### Comparison of crystals of space group Amm2 by Young's modulus and volume per atom

For 16 crystals of space group Amm2, the table gives the Young's modulus and volume per atom. These are calculated values, obtained with MACE-MPA-0 in MACE.

```
crystal	Young's modulus (GPa)	volume per atom (Å³)
ZnBe3O4	188	8.65
TiTaN2	372	10.34
Si12GeSnC10	243	12.12
Zn2Be	99	12.37
Fe3CoNiPt	186	12.42
Fe3Ni2Re3	239	12.60
TiVSi4	216	13.49
PdWMoSi3	203	14.01
ScTaSn2O6	83	14.50
Mn3Cu3Sn2	98	14.90
Ta3CoPd2Ge3	194	15.31
Ti3Al8Mo	175	15.58
Sc2TiFeO6	67	17.11
Ge7C	82	20.19
Al4SbP3	99	22.57
Sr8Au5Pt3As8	86	24.79
```

Of all entries, Sr8Au5Pt3As8 has the largest volume per atom (24.79 Å³) and ZnBe3O4 has the smallest volume per atom (8.65 Å³). As a rough rule in this set, the larger the volume per atom, the lower the Young's modulus, with some pairs breaking the pattern. There are exceptions, Ta3CoPd2Ge3 among them. Its volume per atom (15.31 Å³) is larger than that of Zn2Be (12.37 Å³), while its Young's modulus (194 GPa) is higher than that of Zn2Be (99 GPa).